Density and volume per atom for a set of crystals that contain selenium

Using VASP 6.6.1 with PBEsol, we obtained the density and volume per atom of 10 crystals that contain selenium, listed below. We list the mean atomic mass for reference. It follows from the formula.

| crystal | structure | density (g/cm³) | volume per atom (Å³) | mean atomic mass (u) |
|---|---|---|---|---|
| TaNb3Se8 | Cmmm | 6.65 | 22.7 | 91 |
| Hg6TeSeS4 | P3m1 | 7.73 | 27.5 | 128 |
| CdWSe4 | Pnc2 | 7.50 | 22.6 | 102 |
| FeGeSeS | Pmc2_1 | 5.54 | 17.9 | 60 |
| MgCu2SiSe4 | I-42m | 4.76 | 21.6 | 62 |
| SrPbSe2 | P4/mmm | 6.43 | 29.2 | 113 |
| TiSe | NiAs type | 6.37 | 16.5 | 63 |
| Cd3Se2S | P3m1 | 5.39 | 27.1 | 88 |
| Sn3Se2S | Cmcm | 5.92 | 25.5 | 91 |
| Mn3SeO6 | R3 | 5.28 | 10.7 | 34 |

As a general tendency, the mean atomic mass is higher in crystals whose volume per atom is larger. For Cd3Se2S and CdWSe4 the pattern is reversed: Cd3Se2S leads in volume per atom (27.1 Å³ against 22.6 Å³), yet its mean atomic mass is lower (88 u against 102 u). SrPbSe2 shows the largest volume per atom in the table, at 29.2 Å³, while Mn3SeO6 shows the smallest, at 10.7 Å³.

These results do not tell us if every crystal listed can be made. Some exist only on paper.